**Results for crystals of space group I4_1/amd: electron–phonon coupling constant, volume per atom and elastic constant C44**

The table below lists the electron–phonon coupling constant, volume per atom and elastic constant C44 of 7 crystals of space group I4_1/amd, all calculated with PBEsol in the unnamed code.

```
crystal  electron–phonon coupling λ  volume per atom (Å³)  C44 (GPa)
Sc2N                          0.605                 15.53      88.79
HfNbC2                        0.522                 11.57     179.83
ZrTiC2                        0.220                 11.38     153.19
HfTiC2                        0.206                 11.12     166.19
TiNbC2                        0.459                 10.48     191.84
TaB2                          0.688                  9.02     223.87
MoB2                          1.202                  8.58     185.81
```

TaB2 came out with the highest elastic constant C44 (223.87 GPa), while Sc2N had the lowest elastic constant C44 (88.79 GPa). A larger volume per atom tended to go with a lower elastic constant C44 in this table. HfNbC2 and ZrTiC2 were one exception. Although HfNbC2 had the larger volume per atom (11.57 Å³, against 11.38 Å³ for ZrTiC2), its elastic constant C44 of 179.83 GPa was higher than the 153.19 GPa of ZrTiC2.